For each of 12 crystals that contain aluminium, we calculated the volume per atom, effective hole mass and effective electron mass with vdW-DF-C09, using SIESTA 5.4.2, and the results are collected in the table below.

| crystal | structure | volume per atom (Å³) | hole mass (mₑ) | electron mass (mₑ) |
|---|---|---|---|---|
| ScAlO3 | R3c | 9.80 | 1.078 | 3.3 |
| La2ScAlO6 | R-3 | 11.98 | 0.985 | 2.0 |
| Y2ScAlO6 | R-3 | 11.24 | 0.940 | 0.8 |
| AlPSe4 | I-4 | 25.37 | 0.690 | 0.5 |
| Al2Cu2SeS3 | C2 | 19.19 | 0.560 | 0.2 |
| Al7As3P4 | R3m | 21.94 | 0.376 | 0.3 |
| Al2CuAsSe2 | I-4m2 | 22.46 | 0.343 | 0.1 |
| Al4Te2SeS | P3m1 | 27.06 | 0.319 | 0.6 |
| Al2TeSe | R3m | 28.03 | 0.313 | 0.4 |
| Al3As2P | P3m1 | 22.54 | 0.268 | 0.3 |
| Al4SbAs3 | Amm2 | 24.81 | 0.228 | 0.1 |
| AlIn2AsP2 | I-4m2 | 24.91 | 0.165 | 0.1 |

Al2TeSe stands out with the largest volume per atom in the table (28.03 Å³), while the smallest volume per atom belongs to ScAlO3 (9.80 Å³). As a rule, though not without exceptions, the crystals whose volume per atom is larger have a smaller effective hole mass.

One exception is worth pointing out: AlPSe4 has a larger volume per atom than Al2CuAsSe2 (25.37 Å³ against 22.46 Å³), but its effective hole mass is larger, 0.690 mₑ compared with 0.343 mₑ. Taking the mean volume per atom of the 3 crystals that contain oxygen gives 11.01 Å³, and the same mean for all the others gives 24.03 Å³.